# Sheets that contain gallium and their band gap, ionisation energy and electron affinity

Here we collect the band gap, ionisation energy and electron affinity of 9 sheets that contain gallium. The values come from calculations with HSE06, run in VASP 6.6.1. The crystal structures had been relaxed with PBE+D3(BJ) before these calculations.

\begin{tabular}{lrrrr}
\hline
crystal & form & band gap (eV) & ionisation energy (eV) & electron affinity (eV) \\
\hline
Ga5InTe6 & single layer & 2.031 & 5.4 & 3.3 \\
GaGeTe & single layer & 1.588 & 5.4 & 3.8 \\
GaTe & single layer & 2.212 & 5.7 & 3.5 \\
GaInTe2 & single layer & 2.195 & 5.8 & 3.6 \\
Ga2SeS & 4 layers & 2.254 & 5.8 & 3.6 \\
GaSe & turned 180°, Se over Se & 2.567 & 6.1 & 3.5 \\
GaCuBr4 & single layer & 1.742 & 6.3 & 4.5 \\
GaInSeS & single layer & 2.278 & 6.4 & 4.1 \\
GaS & single layer & 3.362 & 6.9 & 3.5 \\
\hline
\end{tabular}

In this table, the band gap of GaS is the largest, at 3.362 eV. That of GaGeTe is the smallest, at 1.588 eV. There is a trend between the band gap and the ionisation energy. Crystals with a larger band gap mostly show a higher ionisation energy. An exception is GaTe. Its band gap of 2.212 eV is larger than the 1.742 eV of GaCuBr4. Its ionisation energy of 5.7 eV is lower than the 6.3 eV of GaCuBr4. We can split the table in two. The 3 crystals that contain sulfur average 2.631 eV in band gap. The others average 2.056 eV.